Calculated defect formation energy and density of states near the Fermi level for point defects in crystals that contain nickel

All values of defect formation energy and density of states near the Fermi level in this table come from PBEsol calculations performed with GPAW 26.7.0 on 6 point defects in crystals that contain nickel.

```
crystal,crystal structure,defect,defect formation energy (eV),DOS within 0.4 eV of the Fermi level (states/eV per atom)
CoNi2Si6,Immm,"Co-on-Ni antisite, cell of 36 atoms",-0.5,0.17
CoNi3Si8,Pmmm,"Si vacancy (next to 4 Ni), cell of 23 atoms",1.6,0.26
NiSi2,fluorite,"Si-on-Ni antisite, cell of 24 atoms",3.7,0.29
CoNiSi4,R-3m,"Ni-on-Si antisite (4-fold site), cell of 24 atoms",1.0,0.37
InNi2AuBi,P3m1,"Ni vacancy (next to 3 Au, 2 Bi, 3 In and 3 Ni), cell of 29 atoms",-0.1,0.46
HfNi2PdGe2,P4mm,"Ni-on-Ge antisite (next to 4 Hf, 4 Ni and 1 Pd), cell of 24 atoms",0.7,0.78
```

Here the defect formation energy and the density of states near the Fermi level appear to be largely unrelated. Across the table, the defect formation energy ranges from −0.5 eV for the Co-on-Ni antisite in CoNi2Si6 to 3.7 eV for the Si-on-Ni antisite in NiSi2. Only neutral defects are considered here, and the atoms involved are exchanged with the pure elements.